**Calculated mean nearest-neighbour distance, formation energy and shear modulus for crystals that contain gallium**

Each row of the table is one of 12 crystals that contain gallium, and the columns give the mean nearest-neighbour distance, formation energy and shear modulus. All values come from calculations with PET-OMAD-S, run in UPET.

| crystal | structure | mean nearest-neighbour distance (Å) | formation energy (eV/atom) | shear modulus (GPa) |
|---|---|---|---|---|
| GaCuRu | I4mm | 2.5378 | -0.03 | 46 |
| Ga2In3N5 | R3m | 2.0261 | -0.18 | 63 |
| AlGaIn4As2P4 | Cm | 2.4538 | -0.27 | 31 |
| Ga5InAs3P3 | Cm | 2.4013 | -0.31 | 37 |
| Hf3Ga2Cu4 | P-62m | 2.5143 | -0.34 | 64 |
| Ga6AsP5 | C222 | 2.3623 | -0.38 | 44 |
| GaTlTeSe | Fmmm | 2.7093 | -0.42 | 12 |
| Al2GaInSe6 | R3 | 2.5481 | -0.60 | 28 |
| AlGa4InN6 | P3 | 1.9386 | -0.65 | 91 |
| Al2Ga3InN6 | P-4m2 | 1.9427 | -0.77 | 88 |
| YAlGaN3 | Cm | 1.9698 | -1.22 | 67 |
| ScAl6GaN8 | Pm | 1.9033 | -1.38 | 98 |

Of all crystals in the table, ScAl6GaN8 has the highest shear modulus (98 GPa) and GaTlTeSe the lowest (12 GPa). As a general tendency, the mean nearest-neighbour distance is smaller where the shear modulus is higher. Not every pair follows the trend. Hf3Ga2Cu4, whose shear modulus is higher than that of Ga6AsP5 (64 GPa versus 44 GPa), has a mean nearest-neighbour distance of 2.5143 Å, which is larger than the 2.3623 Å found for Ga6AsP5.